This table covers 18 indium vacancies. Listed are defect formation energy, outward shift of the neighbours and density of states near the Fermi level, calculated at the PBEsol level with the unnamed plane-wave code.

```
crystal     crystal structure                                                       defect  defect formation energy (eV)  mean outward shift of neighbours (Å)  DOS within 0.4 eV of the Fermi level (states/eV per atom)
InCu3O2                  R-3m                                 In vacancy, cell of 23 atoms                          0.63                                -0.108                                                       0.17
InBP2                     R3m                                 In vacancy, cell of 27 atoms                         -0.24                                -0.413                                                       0.17
Ga2In2Te5S                 Cm          In vacancy (next to 1 S and 3 Te), cell of 29 atoms                          1.35                                -0.101                                                       0.21
In3Cu8Sn                  R3m  In vacancy (next to 12 Cu, 1 In and 3 Sn), cell of 35 atoms                          0.55                                -0.071                                                       0.30
In2Ag9Sn                 Cmmm                                 In vacancy, cell of 23 atoms                          1.12                                -0.049                                                       0.31
RbIn2Au4               I4/mcm                                 In vacancy, cell of 27 atoms                          1.64                                -0.036                                                       0.31
GaIn2Sb3                 P3m1                   In vacancy (site 1 of 2), cell of 23 atoms                          2.06                                -0.459                                                       0.35
In3Cu8Ag                  R3m  In vacancy (next to 1 Ag, 12 Cu and 3 In), cell of 35 atoms                          1.21                                -0.054                                                       0.36
In4CuAg                  I422                                 In vacancy, cell of 23 atoms                          0.78                                -0.051                                                       0.41
Zr2InC               P6_3/mmc                                 In vacancy, cell of 31 atoms                          2.75                                -0.002                                                       0.42
GaInSb2                    Cm                  In vacancy (10-fold site), cell of 31 atoms                          0.67                                -0.107                                                       0.43
LiLaIn6                P4/mmm         In vacancy (next to 8 In and 4 La), cell of 31 atoms                          0.89                                -0.028                                                       0.48
InNi3Sn2               P6/mmm                                 In vacancy, cell of 35 atoms                          2.51                                 0.034                                                       0.49
In7Sb2As5                Immm                   In vacancy (site 2 of 4), cell of 27 atoms                          1.76                                 0.106                                                       0.56
ScInCu               P6_3/mmc                                 In vacancy, cell of 35 atoms                          2.32                                -0.024                                                       0.69
In2Ni6BiSb               Pmm2                   In vacancy (site 2 of 2), cell of 29 atoms                          2.81                                 0.079                                                       0.70
La2InNi2               P4/mbm                                 In vacancy, cell of 29 atoms                          1.75                                 0.065                                                       0.72
Ac3In                P6_3/mmc                                 In vacancy, cell of 23 atoms                          1.98                                 0.049                                                       1.25
```

Defect formation energy is highest for the In vacancy in In2Ni6BiSb (2.81 eV) and lowest for the In vacancy in InBP2 (-0.24 eV). Defect formation energy and outward shift of the neighbours tend to rise together: where defect formation energy is higher, outward shift of the neighbours is usually larger.

Compare the In vacancy in GaIn2Sb3 and the In vacancy in LiLaIn6: the In vacancy in GaIn2Sb3 has the higher defect formation energy (2.06 eV, 0.89 eV), yet its outward shift of the neighbours of -0.459 Å is smaller than that of the In vacancy in LiLaIn6, -0.028 Å. The In vacancy in Zr2InC and the In vacancy in In7Sb2As5 also break the tendency. The In vacancy in Zr2InC has the higher defect formation energy of the two, 2.75 eV against 1.76 eV, but its outward shift of the neighbours of -0.002 Å is smaller than the 0.106 Å of the In vacancy in In7Sb2As5. Of the crystals, 3 contain nickel. Their defect formation energy averages 2.36 eV, against 1.30 eV for the remainder.

Energies are for neutral defects, referenced to the pure elements as the source and sink of atoms.